Films with (001) faces, with net spin moment per atom and density of states near the Fermi level

Each of the 11 films with (001) faces in this table has its net spin moment per atom and density of states near the Fermi level given, calculated with LDA in SIESTA 5.4.2.

| crystal | crystal structure | film | net moment per atom (μB) | DOS within 0.2 eV of the Fermi level (states/eV per atom) |
|---|---|---|---|---|
| Fe4Co(001) | I4/mmm | 7.0 Å | 2.5 | 1.22 |
| MnAu2(001) | I4/mmm | 8.7 Å | 1.4 | 0.64 |
| FeNi4(001) | Immm | 6.1 Å | 1.0 | 1.74 |
| CrGeTe2(001) | Pnnm | 8.1 Å | 1.0 | 0.29 |
| CoAg(001) | – | 8 Å, Co at the surface | 0.9 | 1.79 |
| Sr2CrO4(001) | I4/mmm | 6.3 Å | 0.3 | 0.39 |
| Mg2TiAl3Cu2(001) | – | 14 Å, Ti at the surface | 0.1 | 0.64 |
| VO2(001) | P4_2/mnm | 7.0 Å | 0.1 | 0.63 |
| Co3Se4(001) | C2/m | 5.3 Å | 0.1 | 0.99 |
| NiCu4Ru2(001) | – | 8 Å, Ru at the surface | 0.1 | 1.48 |
| HfTiZn(001) | – | 11 Å, Hf at the surface | 0.0 | 0.94 |

The net spin moment per atom ranges from 0.0 μB for HfTiZn(001) up to 2.5 μB for Fe4Co(001). Between the net spin moment per atom and the density of states near the Fermi level there is no clear pattern here.